For 9 point defects in crystals that contain tungsten, we calculated the distance to the site's neighbours and change in volume per atom with MACE-MPA-0+D3(BJ), using MACE. The results are collected in the following table.

```
crystal     crystal structure                      defect  mean distance to neighbours (Å)  change in volume (%)
SrWO4                  I4_1/a                     6.25% N                            1.823                -0.227
WSeS                   P6_3mc  Br-doped, cell of 24 atoms                            2.589                 0.372
WMoSeS3                  P3m1  Nb-doped, cell of 24 atoms                            2.453                 0.774
W2SeS3                   P3m1   I-doped, cell of 36 atoms                            2.741                 0.940
WMo3Te2Se6               P3m1   I-doped, cell of 36 atoms                            2.758                 1.113
WMoS4                   P-3m1                    12.5% Cl                            2.534                 2.330
WMo3S8                   Pmm2  Bi-doped, cell of 24 atoms                            2.630                 2.792
W4Te3Se5                 P3m1                       20% I                            2.729                 3.873
WS2                  P6_3/mmc  Ba-doped, cell of 24 atoms                            2.801                 6.004
```

Looking at the change in volume per atom column, the values range from -0.227 % for SrWO4 with 6.25% N up to 6.004 % for Ba-doped WS2. On the whole, a larger change in volume per atom tends to come with a larger distance to the site's neighbours. WMoS4 with 12.5% Cl and I-doped W2SeS3 go against this tendency. With a change in volume per atom of 2.330 %, WMoS4 with 12.5% Cl is above I-doped W2SeS3 (0.940 %), while the distance to the site's neighbours of WMoS4 with 12.5% Cl, 2.534 Å, is smaller than that of I-doped W2SeS3, 2.741 Å.